For 8 crystals that contain gallium, the following table gives the band gaps. These values come from calculations with r2SCAN, carried out in GPAW. It should be kept in mind that the geometries come from a prior relaxation with PBE. The mean atomic mass requires no calculation of the crystal at all, since it follows from the formula.

| crystal | mean atomic mass (u) | band gap (eV) |
|---|---|---|
| Ca4LiGaAs4 (Cm) | 54 | 0.544 |
| GaAu (Pnma) | 133 | 0.000 |
| Ga2Co (P4/mmm) | 66 | 0.000 |
| AlGa5N6 (Cm) | 38 | 2.615 |
| GaIn2P3 (P3m1) | 65 | 0.808 |
| Ga2PN (P3m1) | 46 | 0.000 |
| LiGaInCuO4 (P3m1) | 40 | 0.390 |
| Al3Ga2InN6 (Cm) | 35 | 2.426 |

A mean band gap of 1.680 eV is found for the 3 crystals that contain nitrogen, against 0.348 eV for all the rest. As a tendency, the crystals whose band gap is larger show a lower mean atomic mass, even if a few do not fit. Compare GaIn2P3 with Ga2PN: GaIn2P3 has the larger band gap, 0.808 eV against 0.000 eV, while its mean atomic mass of 65 u is higher than the 46 u of Ga2PN.